Values of longitudinal speed of sound, minimum optical phonon frequency and Debye temperature were computed with PBE in VASP for 11 crystals of space group Pm. They are listed below.

```
crystal,longitudinal speed of sound (km/s),min. optical phonon at Γ (cm⁻¹),elastic Debye temperature (K)
GaAl3N4,9.4,172,811.12
ScAl2GaN4,8.4,147,663.10
Al2GaSb2As,4.6,47,293.35
Mg2ZnCdO4,5.9,78,402.46
BaTiSO2,4.6,93,317.83
Pt3IrSi4,4.9,32,343.12
NbW2Mo,5.4,142,374.59
AlInB2N4,7.9,87,622.86
Si2Ge3SnN8,7.5,91,566.11
Si5Sn3,5.3,54,352.31
Ga2In2AsN3,5.3,71,371.90
```

The Debye temperature ranges from 293.35 K for Al2GaSb2As to 811.12 K for GaAl3N4. There is a tendency for the longitudinal speed of sound to be higher in crystals whose Debye temperature is higher. Of the crystals in the table, 5 contain nitrogen. Their mean Debye temperature is 607.02 K, while that of the others is 347.28 K.